# Point defects in crystals that contain selenium: change in volume per atom and distance to the site's neighbours

The table lists change in volume per atom and distance to the site's neighbours for 15 point defects in crystals that contain selenium, calculated with r2SCAN+D3(BJ) in the unnamed code.

| crystal | crystal structure | defect | change in volume (%) | mean distance to neighbours (Å) |
|---|---|---|---|---|
| InCuSe2 | I-42d | Re-doped, cell of 32 atoms | -1.7 | 2.40 |
| W2Te3Se | Pm | 6.25% Nb | 0.4 | 2.82 |
| AgSe | zinc blende | Li-doped, cell of 32 atoms | -0.7 | 2.51 |
| ZrSe3 | P2_1/m | Al-doped, cell of 32 atoms | -3.1 | 2.35 |
| Cd3TeSe2 | P3m1 | 12.5% P | -1.4 | 2.49 |
| Ti3SeS5 | P3m1 | As-doped, cell of 36 atoms | -0.5 | 2.57 |
| TaWSe2S2 | P3m1 | 12.5% As | -0.2 | 2.60 |
| Sn2SeS3 | R-3m | 25% Sb | 0.6 | 2.63 |
| Ga2Tl2Se3S | P3m1 | 16.7% P | -1.5 | 2.31 |
| GaSe | P6_3/mmc | Te-doped, cell of 32 atoms | 1.7 | 2.61 |
| SnSe2 | CdI2 type | B-doped, cell of 27 atoms | 0.4 | 2.53 |
| Cu2ZnSnSe4 | I-42m | Hf-doped, cell of 40 atoms | -0.3 | 2.53 |
| TaSe2 | R3m | As-doped, cell of 24 atoms | -0.3 | 2.56 |
| NbMoSeS3 | P3m1 | P-doped, cell of 24 atoms | -0.4 | 2.42 |
| NbSeS | Pm | 25% Bi | 8.4 | 2.80 |

In most cases a crystal with a larger change in volume per atom also has a larger distance to the site's neighbours. Compared with W2Te3Se with 6.25% Nb, Te-doped GaSe has the larger change in volume per atom (1.7 % against 0.4 %), yet its distance to the site's neighbours of 2.61 Å is smaller than the 2.82 Å of W2Te3Se with 6.25% Nb. Of all entries, NbSeS with 25% Bi has the largest change in volume per atom and Al-doped ZrSe3 the smallest change in volume per atom, at 8.4 % and -3.1 %.